Table of density of states near the Fermi level and Fermi velocity: crystals that contain nitrogen

The table lists density of states near the Fermi level and Fermi velocity for 11 crystals that contain nitrogen, calculated with TPSS in VASP. All crystal structures had first been relaxed with PBE. Mean atomic masses are fixed by the formulas and need no calculation.

<table>
<tr><th>crystal</th><th>structure</th><th>mean atomic mass (u)</th><th>DOS within 0.2 eV of the Fermi level (states/eV per atom)</th><th>mean Fermi velocity (×10⁵ m/s)</th></tr>
<tr><td>Mo2SiN</td><td>P4/mmm</td><td>58.50</td><td>0.93</td><td>3.3</td></tr>
<tr><td>RuMoN2</td><td>P-6m2</td><td>56.26</td><td>0.84</td><td>3.2</td></tr>
<tr><td>WN</td><td>wurtzite</td><td>98.92</td><td>0.71</td><td>3.5</td></tr>
<tr><td>TiNbN2</td><td>P3m1</td><td>42.20</td><td>0.69</td><td>2.8</td></tr>
<tr><td>TaMoN2</td><td>P-6m2</td><td>76.23</td><td>0.47</td><td>4.6</td></tr>
<tr><td>HfVN2</td><td>P-6m2</td><td>64.36</td><td>0.47</td><td>3.1</td></tr>
<tr><td>ZrTiN2</td><td>R-3m</td><td>41.78</td><td>0.40</td><td>6.6</td></tr>
<tr><td>HfNbN2</td><td>P-6m2</td><td>74.85</td><td>0.34</td><td>4.5</td></tr>
<tr><td>HfTaN2</td><td>P-6m2</td><td>96.86</td><td>0.33</td><td>4.9</td></tr>
<tr><td>TiMoN2</td><td>P-6m2</td><td>42.96</td><td>0.31</td><td>2.2</td></tr>
<tr><td>TiMoN2</td><td>P-3m1</td><td>42.96</td><td>0.28</td><td>3.7</td></tr>
</table>

No clear link between density of states near the Fermi level and Fermi velocity appears here. The highest density of states near the Fermi level belongs to Mo2SiN (0.93 states/eV per atom), the lowest to TiMoN2 (P-3m1) (0.28 states/eV per atom).